**Crystals that contain oxygen and their transverse speed of sound and volume per atom**

For 15 crystals that contain oxygen I have computed the transverse speed of sound and volume per atom with PBEsol, using the unnamed plane-wave code. The results are collected in the table below.

```
crystal	transverse speed of sound (km/s)	volume per atom (Å³)
Cu2O (Pn-3m)	0.94	12.55
BiSbAs2O8 (Pm)	2.15	14.72
TaNbAg2O6 (R3)	2.24	11.98
Zr2Si3GeO12 (P2)	2.81	15.04
Ga3InO6 (Cm)	2.94	11.64
Ta3VO10 (P1)	2.97	11.52
ZnIn2O4 (spinel)	3.00	12.69
WMoO6 (Amm2)	3.32	13.98
TaO (Pm-3m)	3.69	12.27
BaTiO3 (P6_3/mmc)	3.70	12.95
Li6AsPO8 (Pm)	3.74	10.04
TiWO4 (I-4m2)	3.85	10.79
ZnSiO3 (Imm2)	4.15	8.74
Li2NbSbO6 (R-3)	4.41	10.50
SrCaGe2O6 (Pmma)	4.69	10.72
```

No crystal in the table exceeds SrCaGe2O6 in transverse speed of sound (4.69 km/s), and none falls below Cu2O (0.94 km/s). A higher transverse speed of sound goes, in most cases, with a smaller volume per atom. A counterexample: WMoO6 (transverse speed of sound 3.32 km/s, volume per atom 13.98 Å³) and TaNbAg2O6 (transverse speed of sound 2.24 km/s, volume per atom 11.98 Å³). The transverse speed of sound of WMoO6 is higher, yet its volume per atom is larger. A further exception concerns BaTiO3 and Ga3InO6: BaTiO3 has the higher transverse speed of sound (3.70 km/s against 2.94 km/s), yet its volume per atom of 12.95 Å³ is larger than the 11.64 Å³ of Ga3InO6. The transverse speed of sound hardly distinguishes BaTiO3 from Li6AsPO8, being 3.70 km/s and 3.74 km/s respectively. Their volume per atom does: 12.95 Å³ for BaTiO3, 10.04 Å³ for Li6AsPO8.